### Calculated lattice parameter a and formation energy for crystals of space group P4mm that contain hydrogen

Lattice parameter a and formation energy of 6 crystals of space group P4mm that contain hydrogen, from PBE+D3(BJ) calculations in Quantum ESPRESSO.

| crystal | a (Å) | formation energy (eV/atom) |
|---|---|---|
| Ba2CdSnH8 | 4.125 | −0.1674 |
| Ba2HgSnH8 | 4.086 | −0.1368 |
| Ba2SrSnH8 | 4.328 | −0.3593 |
| Ca2H2BrCl | 3.801 | −1.5972 |
| Ba2SnPbH8 | 4.243 | −0.1760 |
| Ba2CaSnH8 | 4.238 | −0.3602 |

The largest lattice parameter a belongs to Ba2SrSnH8 at 4.328 Å, the smallest lattice parameter a to Ca2H2BrCl at 3.801 Å. In this table, formation energy does not follow lattice parameter a in any clear way.